The table below listed the minimum direct gap and formation energy of 9 crystals that contain germanium, all calculated with r2SCAN in GPAW 26.7.0.

```
crystal             minimum direct gap (eV)  formation energy (eV/atom)
Hf4GeSn3 (P-43m)                       0.17                       0.576
Si11Ge (Cm)                            0.85                       0.020
MgIn2GeO6 (P-6m2)                      0.72                      -1.890
GePb3S4 (P4/mmm)                       0.40                      -0.506
HfIn4Si2GeO14 (Cm)                     3.17                      -2.349
HfSi2GeO8 (P-1)                        3.48                      -2.682
ZrHfGe2Se8 (C222)                      0.30                      -0.643
HfGe4SnO8 (P2/m)                       1.96                      -1.802
RuGe (P2_13)                           0.29                      -0.286
```

The table showed a tendency for the formation energy to be lower in crystals whose minimum direct gap was larger. For Si11Ge compared with ZrHfGe2Se8, the tendency was reversed. The minimum direct gap was 0.85 eV against 0.30 eV, while the formation energy was 0.020 eV/atom against -0.643 eV/atom, so Si11Ge had the larger minimum direct gap and still the higher formation energy. Of all entries, Hf4GeSn3 had the highest formation energy (0.576 eV/atom) and HfSi2GeO8 the lowest formation energy (-2.682 eV/atom).

Calculations of this kind did not show whether all of these crystals can be made, and some of them exist only on paper.